### Volume per atom and effective electron mass in a set of crystals of space group F-43m

The table lists 14 crystals of space group F-43m with their volume per atom and effective electron mass, calculated with PBEsol in GPAW.

```
crystal      volume per atom (Å³)  electron mass (mₑ)
NaSrHfNbO6                   13.1                 0.5
BaMgZrTiO6                   12.9                 0.3
ZnCdRh4O8                    11.6                 0.9
CsRbLiInCl6                  26.2                 0.5
LiLu4ScS8                    23.0                 0.5
CaY4CdSe8                    28.8                 0.3
CsKMnH6                      17.0                 2.9
SiPb6O8                      19.7                 0.4
SiGe5N8                       9.7                 0.4
NaScHfTiO6                   12.1                 0.7
ZnIn4CdO8                    13.3                 0.2
BaSrZrGeO6                   12.8                 0.4
ZrSiO4                       23.4                 0.7
LiScCo4Se8                   18.9                 0.5
```

CaY4CdSe8 has the largest volume per atom in the table, 28.8 Å³, and SiGe5N8 the smallest, 9.7 Å³. Knowing the effective electron mass of a crystal in this table says little about its volume per atom. A mean volume per atom of 22.7 Å³ holds for the 3 crystals that contain lithium, against 15.9 Å³ for the rest.